Distance to the site's neighbours, change in volume per atom and density of states near the Fermi level of point defects in crystals that contain tungsten

This table covers 10 point defects in crystals that contain tungsten. It shows the distance to the site's neighbours, change in volume per atom and density of states near the Fermi level of each. The values were computed with PBEsol, using VASP 6.6.1.

```json
[
  {"crystal": "WN", "crystal structure": "wurtzite", "defect": "C-doped, cell of 36 atoms", "mean distance to neighbours (Å)": 2.04, "change in volume (%)": 0.4, "DOS within 0.4 eV of the Fermi level (states/eV per atom)": 0.644},
  {"crystal": "TiWN2", "crystal structure": "P-6m2", "defect": "25% C", "mean distance to neighbours (Å)": 2.16, "change in volume (%)": 1.4, "DOS within 0.4 eV of the Fermi level (states/eV per atom)": 0.402},
  {"crystal": "WMo3N4", "crystal structure": "P-3m1", "defect": "V-doped, cell of 32 atoms", "mean distance to neighbours (Å)": 2.16, "change in volume (%)": -0.9, "DOS within 0.4 eV of the Fermi level (states/eV per atom)": 0.420},
  {"crystal": "WSiC2", "crystal structure": "P3m1", "defect": "N-doped, −0.5% biaxial strain in the (0001) plane, cell of 32 atoms", "mean distance to neighbours (Å)": 1.92, "change in volume (%)": 0.2, "DOS within 0.4 eV of the Fermi level (states/eV per atom)": 0.351},
  {"crystal": "Ni3W2Si", "crystal structure": "P6_3/mmc", "defect": "25% Nb", "mean distance to neighbours (Å)": 2.78, "change in volume (%)": 1.9, "DOS within 0.4 eV of the Fermi level (states/eV per atom)": 1.029},
  {"crystal": "WMoSi4", "crystal structure": "Cmme", "defect": "12.5% Ge", "mean distance to neighbours (Å)": 2.64, "change in volume (%)": 1.5, "DOS within 0.4 eV of the Fermi level (states/eV per atom)": 0.136},
  {"crystal": "W2SiGeO8", "crystal structure": "Cmmm", "defect": "6.25% N", "mean distance to neighbours (Å)": 1.77, "change in volume (%)": 0.2, "DOS within 0.4 eV of the Fermi level (states/eV per atom)": 0.155},
  {"crystal": "W3MoSi8", "crystal structure": "Cmmm", "defect": "As-doped, cell of 24 atoms", "mean distance to neighbours (Å)": 2.65, "change in volume (%)": 1.0, "DOS within 0.4 eV of the Fermi level (states/eV per atom)": 0.172},
  {"crystal": "YTaW4", "crystal structure": "F-43m", "defect": "Mo-doped, cell of 24 atoms", "mean distance to neighbours (Å)": 3.17, "change in volume (%)": -0.4, "DOS within 0.4 eV of the Fermi level (states/eV per atom)": 0.464},
  {"crystal": "Ag2Pt2WMo3", "crystal structure": "Pm", "defect": "25% Mg", "mean distance to neighbours (Å)": 2.80, "change in volume (%)": 0.2, "DOS within 0.4 eV of the Fermi level (states/eV per atom)": 0.796}
]
```

The distance to the site's neighbours and the change in volume per atom seem unrelated in this set. The 5 crystals that contain silicon have a mean change in volume per atom of 1.0 %. The remaining crystals average 0.1 %.